Mean nearest-neighbour distance, density and formation energy for crystals of space group P-6m2

For 8 crystals of space group P-6m2 I ran PET-MAD-S 1.6 calculations in UPET. The table shows the resulting mean nearest-neighbour distance, density and formation energy. The average atomic mass is fixed by the formula, so it doesn't depend on the calculations.

| crystal | mean nearest-neighbour distance (Å) | density (g/cm³) | mean atomic mass (u) | formation energy (eV/atom) |
|---|---|---|---|---|
| Si2GeSn | 2.46 | 4.24 | 62 | 0.12 |
| Na6CS | 2.64 | 1.80 | 23 | 0.04 |
| InPd2Sb | 2.74 | 9.21 | 112 | -0.49 |
| BiSbS4 | 2.76 | 5.42 | 76 | 0.06 |
| InAu4Ge | 2.78 | 14.47 | 163 | 0.07 |
| Y2TlP3 | 2.84 | 5.58 | 79 | -0.94 |
| BiSbTe4 | 3.13 | 7.10 | 140 | 0.05 |
| In7Sb | 3.33 | 7.23 | 116 | 0.04 |

I get the largest mean nearest-neighbour distance for In7Sb, 3.33 Å, and the smallest mean nearest-neighbour distance for Si2GeSn, 2.46 Å. The mean atomic mass and the mean nearest-neighbour distance follow each other fairly well: a higher mean atomic mass mostly means a larger mean nearest-neighbour distance, with some exceptions. It doesn't hold for every pair. For InAu4Ge I get a mean atomic mass of 163 u and a mean nearest-neighbour distance of 2.78 Å, for In7Sb a mean atomic mass of 116 u and a mean nearest-neighbour distance of 3.33 Å, so InAu4Ge has the higher mean atomic mass but its mean nearest-neighbour distance is smaller.